The table reports surface energy and mean nearest-neighbour distance for 19 films that contain thorium. These values were not measured but calculated, with r2SCAN in the unnamed plane-wave code.

| crystal | crystal structure | film | surface energy (J/m²) | mean nearest-neighbour distance (Å) |
|---|---|---|---|---|
| ThB12(001) | Fm-3m | 3.8 Å | 3.387 | 1.724 |
| ThSiO4(110) | I4_1/amd | 5.0 Å | 1.238 | 1.753 |
| ThRu2B2(001) | Fddd | 5.0 Å | 2.221 | 2.163 |
| ThAgPO(100) | P4/nmm | 9.9 Å | 1.525 | 2.438 |
| ThSO(100) | P4/nmm | 5.9 Å | 1.232 | 2.474 |
| ThPt2Si2(100) | P4/nmm | 8.5 Å | 1.533 | 2.545 |
| ThSi2(110) | I4_1/amd | 4.3 Å | 1.090 | 2.622 |
| ThCu2(10-11) | P6/mmm | 10.1 Å | 1.265 | 2.626 |
| ThNi(100) | Pnma | 6.9 Å | 1.502 | 2.691 |
| ThCl4(110) | I4_1/amd | 11.9 Å | 0.292 | 2.694 |
| ThAl2(11-20) | P6/mmm | 6.6 Å | 1.565 | 2.797 |
| ThPdSn(110) | half-Heusler | 9.5 Å | 1.412 | 2.806 |
| Th3Ge2(101) | P4/mbm | 5.5 Å | 1.521 | 2.864 |
| Th2SiGe(010) | Pmc2_1 | 11.7 Å | 1.518 | 2.870 |
| Th2Cu(101) | I4/mcm | 6.7 Å | 1.292 | 2.879 |
| ThAg2(11-20) | P6/mmm | 9.6 Å | 1.372 | 2.940 |
| Th2Al(101) | I4/mcm | 6.7 Å | 1.292 | 3.048 |
| Th2Ga(100) | I4/mcm | 11.2 Å | 1.544 | 3.063 |
| ThCd2(11-20) | P6/mmm | 7.5 Å | 1.065 | 3.090 |

Values of the surface energy range from 0.292 J/m² for ThCl4(110) to 3.387 J/m² for ThB12(001). Within this set, the mean nearest-neighbour distance cannot be inferred from the surface energy, as no clear trend connects the two. A similar surface energy does not imply a similar mean nearest-neighbour distance, as shown by ThSiO4(110) (1.238 J/m², 1.753 Å) and ThSO(100) (1.232 J/m², 2.474 Å).